VASP was used with PBEsol to calculate the mean nearest-neighbour distance and density of 10 crystals that contain tantalum. The table gives the results. The mean atomic mass comes from the formula alone. No calculation is needed for it.

```
crystal,structure,mean atomic mass (u),mean nearest-neighbour distance (Å),density (g/cm³)
Ta3Mo2,I4/mmm,146.9,2.75,14.71
Ba3SrTaNbSe9,P3m1,98.9,2.70,5.39
Ta2Nb4N3,C2/m,86.2,2.14,10.88
TaW3Mo2N6,P3m1,84.0,2.17,13.76
ZrTa2C3,C2/m,81.5,2.23,11.80
HfTa2Nb2C5,R-3m,78.6,2.23,11.65
TiTaCo9W,P4mm,78.6,2.49,11.64
TaNb2N3,R32,68.1,2.21,10.62
La2TaAsO8,Cm,55.1,1.97,7.22
TaNbP2O8,Pm,38.6,1.80,4.94
```

Ta3Mo2 has the largest mean nearest-neighbour distance in the table, at 2.75 Å. TaNbP2O8 has the smallest, at 1.80 Å. Where the mean nearest-neighbour distance is larger, the mean atomic mass is mostly higher too. HfTa2Nb2C5 and Ta2Nb4N3 break the tendency. With 2.23 Å, the mean nearest-neighbour distance of HfTa2Nb2C5 is larger than the 2.14 Å of Ta2Nb4N3. Its mean atomic mass, 78.6 u, is lower than the 86.2 u of Ta2Nb4N3.